For 9 films with (10-10) faces, the maximum atomic spin moment and work function were calculated with PBE using Quantum ESPRESSO, and the values are given below.

```
crystal,crystal structure,film,max. spin moment of an atom (μB),work function (eV)
Ni(10-10),–,"9 Å, Ni at the surface",0.8,4.95
NiPd(10-10),P-3m1,9.3 Å,0.8,5.02
Co(10-10),P6_3/mmc,6.5 Å,1.8,4.82
CoCu(10-10),P-3m1,8.7 Å,1.8,4.74
FeGe(10-10),P6/mmm,15.7 Å,1.9,4.48
Co2Pd(10-10),CdI2 type,11.4 Å,2.0,4.75
FeNi(10-10),R-3m,3.6 Å,2.9,4.54
Cr3Sb2P(10-10),–,"10 Å, P at the surface",2.9,4.61
MnBi(10-10),NiAs type,11.2 Å,3.7,4.28
```

Crystals with a larger maximum atomic spin moment tend to have a smaller work function. An exception is found in Cr3Sb2P(10-10) and FeGe(10-10): the maximum atomic spin moment of Cr3Sb2P(10-10) is larger (2.9 μB against 1.9 μB), yet its work function is larger (4.61 eV against 4.48 eV).